**Results for crystals of four elements: mean nearest-neighbour distance and density**

Below are the mean nearest-neighbour distance and density of 12 crystals of four elements. They were calculated, not measured. The method was MACE-MPA-0, and the program was MACE. The column of mean atomic mass was not calculated. It is derived from each formula.

```
crystal            mean nearest-neighbour distance (Å)  mean atomic mass (u)  density (g/cm³)
Sr2YTaO6 (I4/m)                                 2.1588                 54.11             6.15
YSc4BN6 (P3m1)                                  1.9881                 30.30             3.62
TiTaSiGe (Pmmm)                                 2.6048                 82.38             8.58
Li2TiCoO4 (P-1)                                 1.9880                 23.08             4.16
SiGe5SnC5 (Pm)                                  1.9500                 47.50             5.43
GaCuW2O8 (P2)                                   1.9246                 52.41             7.63
Zr2HfTiS8 (C2/m)                                2.5017                 55.44             4.01
CoIrSiGe (P2_1)                                 2.3840                 87.97            11.35
Sr3ZrTi2O9 (Cmmm)                               2.1250                 39.59             5.02
BaPd2AsP (P4/mmm)                               2.7052                 91.21             6.93
Zr2HfSiO8 (C222)                                1.9359                 43.08             5.47
LiHf2InO6 (Pmm2)                                2.0124                 57.47             6.53
```

No crystal in the table exceeds the density of CoIrSiGe, which is 11.35 g/cm³. None falls below that of YSc4BN6, which is 3.62 g/cm³. Where the density is higher, the mean atomic mass is mostly higher too. Zr2HfSiO8 does not fit this pattern when set beside Zr2HfTiS8. Its density is higher, 5.47 g/cm³ against 4.01 g/cm³. Its mean atomic mass is lower, 43.08 u against 55.44 u. The heavier atoms of Zr2HfTiS8 would raise its density. Their larger volume lowers it more. The volumes per atom are 23.0 Å³ for Zr2HfTiS8 and 13.1 Å³ for Zr2HfSiO8. This accounts for Zr2HfTiS8 being the less dense crystal. Split the table into the 3 crystals that contain germanium and the others. The mean density is 8.45 g/cm³ in the first group. It is 5.50 g/cm³ in the second.